Below are the formation energy, mean nearest-neighbour distance and density of 9 crystals that contain tantalum. These were computed, not measured. We used PET-MAD-S 1.6 as run in UPET 0.3.1. Unlike the other columns, the mean atomic mass was not computed. It was derived from the formula.

| crystal | structure | formation energy (eV/atom) | mean nearest-neighbour distance (Å) | density (g/cm³) | mean atomic mass (u) |
|---|---|---|---|---|---|
| TiTaSi4 | F222 | -0.51 | 2.5308 | 6.70 | 56.9 |
| YTaPb2F12 | C222 | -3.43 | 2.1129 | 6.52 | 57.0 |
| TiTaSi3Ge | C2 | -0.45 | 2.5553 | 7.35 | 64.3 |
| TaAl6W | P-6m2 | -0.10 | 2.7300 | 7.16 | 65.8 |
| TaNb2N3 | P-6m2 | -1.37 | 2.2247 | 10.41 | 68.1 |
| TaNb2N3 | P3m1 | -0.93 | 1.9771 | 8.70 | 68.1 |
| TaAl2 | P6_422 | -0.12 | 2.7170 | 7.91 | 78.3 |
| Ta3Nb2C5 | Immm | -0.72 | 2.2228 | 11.71 | 78.9 |
| TaIrSi | Pnma | -0.88 | 2.4759 | 15.22 | 133.8 |

Formation energy and mean nearest-neighbour distance tended to rise together. A higher formation energy usually came with a larger mean nearest-neighbour distance. An exception appeared with TaNb2N3 (P3m1). Its formation energy of -0.93 eV/atom exceeded the -3.43 eV/atom of YTaPb2F12. Its mean nearest-neighbour distance of 1.9771 Å was nonetheless smaller than that of YTaPb2F12, which was 2.1129 Å. The highest formation energy belonged to TaAl6W. It came to -0.10 eV/atom. The lowest belonged to YTaPb2F12, at -3.43 eV/atom.